The ionisation energy and electron affinity of films with (0001) faces

The following table gives the calculated ionisation energy and electron affinity of 10 films with (0001) faces. The calculations were carried out with HSE06 in VASP 6.6.1. The crystal structures had been relaxed beforehand with PBE.

| crystal | crystal structure | film | ionisation energy (eV) | electron affinity (eV) |
|---|---|---|---|---|
| Ge4F(0001) | – | 13 Å, H-capped, F at the surface | 7.41 | 6.7 |
| In2S3(0001) | R-3c | 11.9 Å | 7.40 | 5.7 |
| Sn3N4(0001) | P6_3/m | 3.5 Å | 6.83 | 4.6 |
| MgO(0001) | P6_3/mmc | 8.5 Å | 6.68 | 1.9 |
| Si3N4(0001) | P6_3/m | 4.4 Å | 6.62 | 4.2 |
| Ge4Cl(0001) | – | 13 Å, H-capped, Cl at the surface | 6.29 | 5.6 |
| Rh2O3(0001) | R-3c | 9.4 Å | 6.09 | 4.2 |
| SiSn(0001) | P-6m2 | 21.1 Å, H-capped | 4.68 | 4.0 |
| Ge(0001) | P6_3/mmc | 20.0 Å, H-capped | 4.60 | 4.0 |
| K3P(0001) | P6_3/mmc | 15.2 Å | 2.39 | 1.7 |

The values of the electron affinity extend from 1.7 eV, obtained for K3P(0001), up to 6.7 eV, obtained for Ge4F(0001). The electron affinity and the ionisation energy are broadly related in the same sense, a larger electron affinity usually going with a higher ionisation energy. An exception is provided by Rh2O3(0001) and MgO(0001). The electron affinity is larger for Rh2O3(0001), at 4.2 eV compared with 1.9 eV, yet the ionisation energy of Rh2O3(0001) is lower, at 6.09 eV compared with 6.68 eV.